Using PBE+D3(BJ) in CP2K 2026.2, we calculated the effective hole mass and minimum direct gap of 9 crystals of three elements, which the table below summarizes.

\begin{tabular}{lrrr}
\hline
crystal & structure & hole mass (mₑ) & minimum direct gap (eV) \\
\hline
AlBAs2 & P-4m2 & 0.2 & 0.787 \\
GeSbSe & Pnna & 0.4 & 0.835 \\
LaIO & P4/nmm & 0.7 & 3.676 \\
Sn5Se2S8 & P3m1 & 0.6 & 1.067 \\
Ga8Se7S & P3m1 & 0.2 & 0.737 \\
Zn5Te2Se3 & Imm2 & 0.4 & 0.812 \\
GaIn5Se6 & Cm & 0.1 & 0.318 \\
GaCuS2 & I-42d & 0.3 & 0.710 \\
Cd2TeSe & P-4m2 & 0.1 & 0.458 \\
\hline
\end{tabular}

Where the minimum direct gap is larger, the effective hole mass is usually larger too. Compared with GaCuS2, AlBAs2 has a larger minimum direct gap (0.787 eV against 0.710 eV) but a smaller effective hole mass (0.2 mₑ against 0.3 mₑ), contrary to the trend. Of the crystals in the table, LaIO has the largest minimum direct gap (3.676 eV) and GaIn5Se6 the smallest minimum direct gap (0.318 eV). Separating the 6 crystals that contain selenium from the rest gives a mean minimum direct gap of 0.705 eV for this group and 1.724 eV for the remainder.